I ran r2SCAN+rVV10 calculations in VASP for 11 crystals that contain aluminium, and the table collects the resulting effective hole mass and effective electron mass. All structures were first relaxed with PBEsol, and the calculations start from those. No calculation lies behind the mean atomic mass. The formula fixes it.

```
crystal     structure  mean atomic mass (u)  hole mass (mₑ)  electron mass (mₑ)
ScAlN2           P3m1                 24.99           0.469               0.412
Al2GaIn2N5         Cm                 42.34           0.935               0.182
ScAlGaN3         Imm2                 30.61           0.506               0.514
Al2AsP            R3m                 39.96           0.336               0.323
ScAl3O6         P-3m1                 22.19           0.838               1.929
AlInO3            R3c                 37.96           2.780               0.310
AlGaInN3           Cm                 42.26           0.492               0.183
AlInAg2Te4        I-4                108.49           0.256               0.105
AlGa5As6         P3m1                 68.76           0.162               0.077
ZnAlInO4          R3m                 38.74           1.717               0.280
AlGa2AsP2        P3m1                 50.55           0.252               0.367
```

Of all the crystals in the table, ScAl3O6 has the largest effective electron mass, 1.929 mₑ. The smallest effective electron mass, 0.077 mₑ, belongs to AlGa5As6. As a rule of thumb, the effective electron mass and the mean atomic mass pull in opposite directions here: where the effective electron mass is larger, the mean atomic mass tends to be lower. The rule does not hold for AlGa2AsP2 compared with ZnAlInO4. Its effective electron mass is larger (0.367 mₑ versus 0.280 mₑ), but its mean atomic mass is higher (50.55 u versus 38.74 u). On average, the effective electron mass is 0.952 mₑ for the 3 crystals that contain scandium and 0.228 mₑ for the rest.